We calculated the lattice parameter a and formation energy of 14 crystals of space group Imma that contain fluorine with PBE+U as implemented in VASP, and the values are collected in the table. The values of mean atomic mass were taken from the formulas and were not part of the computed results.

| crystal | a (Å) | mean atomic mass (u) | formation energy (eV/atom) |
|---|---|---|---|
| Tl2FeNiF7 | 7.76 | 60 | −2.366 |
| GaCoAu2F7 | 7.68 | 60 | −1.840 |
| VFeAu2F7 | 7.86 | 58 | −2.025 |
| KTlNiF6 | 7.56 | 46 | −2.416 |
| CsCrCdF6 | 7.71 | 46 | −2.925 |
| RbCdCoF5 | 6.41 | 44 | −2.477 |
| ZnCrAg2F7 | 7.44 | 42 | −2.284 |
| CsMnFeF6 | 7.61 | 40 | −2.923 |
| AlCoAg2F7 | 7.34 | 40 | −2.509 |
| Zn2FeAgF7 | 7.13 | 39 | −2.304 |
| VInCu2F7 | 7.99 | 39 | −2.193 |
| CsScMnF6 | 7.70 | 39 | −3.619 |
| KFeRuF6 | 7.31 | 34 | −2.413 |
| Na2CaVF7 | 7.79 | 25 | −3.403 |

Among these crystals, the lattice parameter a reached its maximum of 7.99 Å for VInCu2F7 and its minimum of 6.41 Å for RbCdCoF5. Within this table, the lattice parameter a could not be predicted from the mean atomic mass. A mean lattice parameter a of 7.14 Å was found for the 3 crystals that contain cobalt, against 7.62 Å for the others.